**Calculated minimum direct gaps of crystals of space group R-3m that contain selenium**

For this exercise, the minimum direct gaps of 6 crystals of space group R-3m that contain selenium were calculated with LDA, using Quantum ESPRESSO 7.5, and collected in the table below. We took the crystal structures as previously relaxed with PBE. The mean atomic mass in the table was not a result of the calculations but followed directly from the formula.

```
crystal    minimum direct gap (eV)  mean atomic mass (u)
K2CdSe2O6                    3.531                  40.4
Li4SeS                       3.367                  23.1
ScAgSe2                      1.327                  77.7
Pb2TeSe                      0.516                 155.2
HgPb3Se4                     0.401                 142.3
Pb2SeS                       0.344                 131.4
```

When the crystals were compared by mean atomic mass and by minimum direct gap, a higher mean atomic mass was mostly matched by a smaller minimum direct gap. Comparing Pb2TeSe with Pb2SeS gave a counterexample. The mean atomic mass of Pb2TeSe, 155.2 u, was higher than that of Pb2SeS, 131.4 u, whereas its minimum direct gap, 0.516 eV, was larger than the 0.344 eV found for Pb2SeS. We split the table into the 3 crystals that contain lead and the others. The mean minimum direct gap was 0.420 eV for the first group and 2.742 eV for the second.